# Crystals with the cubic perovskite structure that contain hydrogen: Poisson's ratio, transverse speed of sound, bulk modulus and Young's modulus

For 6 crystals with the cubic perovskite structure that contain hydrogen, the Poisson's ratio, transverse speed of sound, bulk modulus and Young's modulus were calculated with PET-OMat-S in UPET 0.3.1 and are given in the table.

```
crystal  Poisson's ratio  transverse speed of sound (km/s)  bulk modulus (GPa)  Young's modulus (GPa)
SrAuH3            0.3551                              1.75                73.2                     64
KTiH3             0.2317                              3.44                42.0                     68
KVH3              0.2128                              3.63                47.6                     82
KNbH3             0.2121                              3.38                53.8                     93
KCuH3             0.2094                              3.46                56.5                     98
SrCuH3            0.2430                              2.91                65.8                    102
```

The highest Poisson's ratio in the table belongs to SrAuH3 (0.3551), the lowest to KCuH3 (0.2094). The tendency is clear but not strict: a higher transverse speed of sound usually means a lower Poisson's ratio. Compare KTiH3 with KNbH3: transverse speed of sound 3.44 km/s against 3.38 km/s, Poisson's ratio 0.2317 against 0.2121. The transverse speed of sound of KTiH3 is higher, yet its Poisson's ratio is higher.